# Volume per atom and formation energy for a set of crystals that contain phosphorus

WC calculations in ABINIT gave the volume per atom and formation energy listed here for 14 crystals that contain phosphorus.

```
crystal,structure,volume per atom (Å³),formation energy (eV/atom)
NbP,I4_1md,15.663,-1.0944
NbP,WC type,15.692,-1.0850
TaNbP2,Imm2,15.606,-1.0557
TaP,I4_1md,15.554,-1.0134
TaP,WC type,15.578,-1.0096
NbP,rock salt,15.938,-0.6897
NbP,P6_3/mmc,19.001,-0.5891
GaAlP2,P3m1,20.317,-0.4979
TaP,rock salt,15.858,-0.4821
AlGa2As2P,P3m1,21.911,-0.4012
AlInP2,P3m1,22.835,-0.3725
GaBP2,P3m1,15.618,-0.1613
AlSbP2,P3m1,25.239,-0.0414
NbP,zinc blende,21.222,-0.0409
```

Of all entries, NbP (zinc blende) has the highest formation energy, at -0.0409 eV/atom, while NbP (I4_1md) has the lowest, at -1.0944 eV/atom. In most pairs of crystals, the one with the higher formation energy also has the larger volume per atom. The trend fails for GaBP2 against NbP (P6_3/mmc). With the higher formation energy (-0.1613 eV/atom against -0.5891 eV/atom), GaBP2 has the smaller volume per atom (15.618 Å³ against 19.001 Å³). The 4 crystals that contain aluminium average -0.3282 eV/atom in formation energy, the others -0.7221 eV/atom.